# The densities of crystals that contain hafnium from calculation

For 18 crystals that contain hafnium, the table gives the densities as calculated with r2SCAN in VASP. The mean atomic mass is not computed but derived from the chemical formula.

```
crystal,density (g/cm³),mean atomic mass (u)
Hf4CN2 (I-4m2),13.29,107.71
HfFeGe (P-62m),11.42,102.32
HfTaW2N4 (Cm),15.20,97.89
HfTa2C3 (P2_1/m),13.85,96.07
BaHfN2 (P4/nmm),8.00,85.96
HfTiPb2O6 (Amm2),9.18,73.68
ZrHfB2 (P4/mmm),8.39,72.83
Hf3TiNb2N6 (P-3m1),10.77,71.10
Hf3V2N5 (Immm),10.83,70.74
ZrHfMoN3 (I4mm),9.96,67.95
HfCo6Si3Ge3 (P-6m2),8.72,64.17
HfTi3Si4Ge4 (C2),6.51,60.41
HfSnO4 (P2_12_12),8.32,60.20
Zr4HfNbN6 (Cm),8.49,60.03
HfZnO3 (R3c),8.45,58.37
ZrHfO4 (R-3m),8.54,55.62
ZrHfTi2S8 (C222),3.90,51.83
HfV5N6 (P-6m2),7.92,43.10
```

Crystals with a higher mean atomic mass tend to have a higher density. Compared with HfCo6Si3Ge3, BaHfN2 has the higher mean atomic mass (85.96 u against 64.17 u), yet its density is lower, at 8.00 g/cm³ against 8.72 g/cm³. Since density is mean atomic mass over volume per atom, the larger volume per atom of BaHfN2 (17.84 Å³, compared with 12.22 Å³ for HfCo6Si3Ge3) outweighs its heavier atoms and makes it less dense. HfTaW2N4 has the highest density in the table (15.20 g/cm³), and ZrHfTi2S8 has the lowest density (3.90 g/cm³). Whether every crystal listed can be synthesized is not established by these calculations. Some are known only on paper.